Below are 9 crystals that contain magnesium with their elastic constant C12, elastic constant C11 and maximum zone-centre phonon frequency without LO shift. The values come from calculations with MACE-MPA-0, run in MACE 0.3.16. The mean atomic mass needs no calculation. The formula alone fixes it.

| crystal | structure | mean atomic mass (u) | C12 (GPa) | C11 (GPa) | max. phonon at Γ, no LO shift (cm⁻¹) |
|---|---|---|---|---|---|
| MgZn2Cd2Te5 | R3m | 101.79 | 28 | 60 | 256.6 |
| Lu3MgO | Pm-3m | 113.04 | 67 | 109 | 279.9 |
| Mg2SeS | P-4m2 | 39.91 | 28 | 83 | 296.0 |
| MgO | zinc blende | 20.15 | 97 | 147 | 447.0 |
| MgCd2Cu3O6 | P3m1 | 44.65 | 123 | 117 | 514.1 |
| Mg4CdO5 | I4/m | 28.96 | 84 | 245 | 529.4 |
| MgCd2CoO4 | P3m1 | 46.51 | 79 | 137 | 552.0 |
| Mg3ZnSi2O8 | R-3m | 23.03 | 102 | 296 | 774.0 |
| MgAl4CdO8 | F-43m | 26.62 | 148 | 229 | 790.8 |

The maximum zone-centre phonon frequency without LO shift and the elastic constant C11 tend to go together. A higher maximum zone-centre phonon frequency without LO shift usually comes with a higher elastic constant C11. An exception is Mg2SeS. It has a higher maximum zone-centre phonon frequency without LO shift than Lu3MgO (296.0 cm⁻¹ and 279.9 cm⁻¹), yet a lower elastic constant C11 (83 GPa and 109 GPa). At 296 GPa, the elastic constant C11 of Mg3ZnSi2O8 is the highest here. The elastic constant C11 of MgZn2Cd2Te5, 60 GPa, is the lowest. Such calculations leave open whether the crystals can be made. Some of them have not gone beyond paper.